## Crystals of three elements: band gaps

We calculated the band gaps of 6 crystals of three elements with r2SCAN+D4, using VASP 6.6.1. The table shows the results. Before these calculations, the structures were relaxed with a different method, HSE06+D3. The mean atomic mass is taken from the formula, so it is not an output of the calculations.

| crystal | structure | mean atomic mass (u) | band gap (eV) |
|---|---|---|---|
| Bi2Te2Se | R-3m | 150.43 | 0.497 |
| Bi4As2Se3 | P-3m1 | 135.85 | 0.611 |
| InSiTe3 | P-31m | 105.14 | 0.733 |
| CaCl2O4 | Ccce | 25.00 | 3.211 |
| H2C7S6 | P-1 | 18.56 | 1.333 |
| H4C8N | P-1 | 8.78 | 1.648 |

Among these crystals, the band gap is largest for CaCl2O4 (3.211 eV) and smallest for Bi2Te2Se (0.497 eV). As a tendency, the band gap decreases as the mean atomic mass increases, so crystals with a higher mean atomic mass mostly show a smaller band gap. CaCl2O4 and H2C7S6 break the pattern. The mean atomic mass is 25.00 u for CaCl2O4 and 18.56 u for H2C7S6, yet the band gap of CaCl2O4, 3.211 eV, is larger than the 1.333 eV of H2C7S6.